## Point defects in crystals that contain germanium: distance to the site's neighbours and change in volume per atom

Each row holds one of 15 point defects in crystals that contain germanium, with its distance to the site's neighbours and change in volume per atom as calculated by LDA in CP2K.

<table>
<tr><th>crystal</th><th>crystal structure</th><th>defect</th><th>mean distance to neighbours (Å)</th><th>change in volume (%)</th></tr>
<tr><td>Ge2Sb2Te5</td><td>P-3m1</td><td>25% Ti</td><td>2.846</td><td>-3.25</td></tr>
<tr><td>Ge3Sn</td><td>Pmn2_1</td><td>4.17% B</td><td>2.115</td><td>-3.23</td></tr>
<tr><td>Si3Ge</td><td>P2/m</td><td>B-doped, cell of 32 atoms</td><td>2.065</td><td>-2.81</td></tr>
<tr><td>GeSnSeS</td><td>R3m</td><td>14.3% P</td><td>2.697</td><td>-2.49</td></tr>
<tr><td>Ge2As2Te5</td><td>P-3m1</td><td>5% Bi</td><td>2.906</td><td>-0.55</td></tr>
<tr><td>Ge2SbAsTe5</td><td>P3m1</td><td>Si-doped, cell of 36 atoms</td><td>2.878</td><td>-0.41</td></tr>
<tr><td>Ni3Ge</td><td>Cu3Au type</td><td>25% Ga</td><td>2.469</td><td>0.21</td></tr>
<tr><td>Ti4Si7Ge</td><td>C2</td><td>4.76% Ga</td><td>2.675</td><td>0.67</td></tr>
<tr><td>GeSb2Te4</td><td>R3m</td><td>6.25% I</td><td>3.179</td><td>0.72</td></tr>
<tr><td>Ge2BiSb3Te8</td><td>P1</td><td>Pb-doped, cell of 28 atoms</td><td>3.136</td><td>0.91</td></tr>
<tr><td>Co4Si3Ge</td><td>R3</td><td>25% Ni</td><td>2.523</td><td>0.99</td></tr>
<tr><td>Ge3Sn3N8</td><td>Pm</td><td>6.25% C</td><td>1.991</td><td>1.33</td></tr>
<tr><td>Ti2SiGe</td><td>Pmma</td><td>25% Sb</td><td>2.691</td><td>3.73</td></tr>
<tr><td>Si2GeC</td><td>P-4m2</td><td>25% Bi</td><td>2.597</td><td>3.89</td></tr>
<tr><td>SiGe</td><td>P3m1</td><td>12.5% Sb</td><td>2.670</td><td>4.26</td></tr>
</table>

The change in volume per atom ranges from -3.25 % for Ge2Sb2Te5 with 25% Ti to 4.26 % for SiGe with 12.5% Sb. We see no clear link between the change in volume per atom and the distance to the site's neighbours across this table. The mean change in volume per atom is 1.79 % among the 6 crystals that contain silicon and -0.75 % among the others.